Using VASP with PBEsol, we calculated the formation energy, density of states near the Fermi level and mean nearest-neighbour distance of 8 crystals that contain hafnium. The results are tabulated here. The formula alone determines the mean atomic mass listed in the table.

| crystal | structure | formation energy (eV/atom) | mean atomic mass (u) | DOS within 0.2 eV of the Fermi level (states/eV per atom) | mean nearest-neighbour distance (Å) |
|---|---|---|---|---|---|
| Zr2Hf2CN3 | R-3m | -1.7650 | 74 | 0.29 | 2.270 |
| ZrHfSiN | R3m | -1.1959 | 78 | 0.45 | 2.365 |
| Hf2Ti2NbC5 | Imm2 | -0.8988 | 61 | 0.22 | 2.196 |
| HfCoB | P-62m | -0.7264 | 83 | 0.35 | 2.304 |
| CaHfMn4Si4 | C2/m | -0.5140 | 55 | 0.52 | 2.417 |
| ZrHfNb2Si4 | Pmmm | -0.4774 | 71 | 0.50 | 2.626 |
| HfTa2WSi4 | Pm | -0.4631 | 105 | 0.48 | 2.537 |
| HfTaC2 | P-4m2 | -0.2108 | 96 | 0.33 | 2.096 |

- A larger mean nearest-neighbour distance mostly goes with a higher density of states near the Fermi level, though not in every case.
- An exception is Zr2Hf2CN3, whose mean nearest-neighbour distance of 2.270 Å exceeds that of HfTaC2 (2.096 Å), yet whose density of states near the Fermi level (0.29 states/eV per atom) is lower than that of HfTaC2 (0.33 states/eV per atom).
- With 2.626 Å, the mean nearest-neighbour distance of ZrHfNb2Si4 is the largest in the set. At the other end, HfTaC2 has 2.096 Å.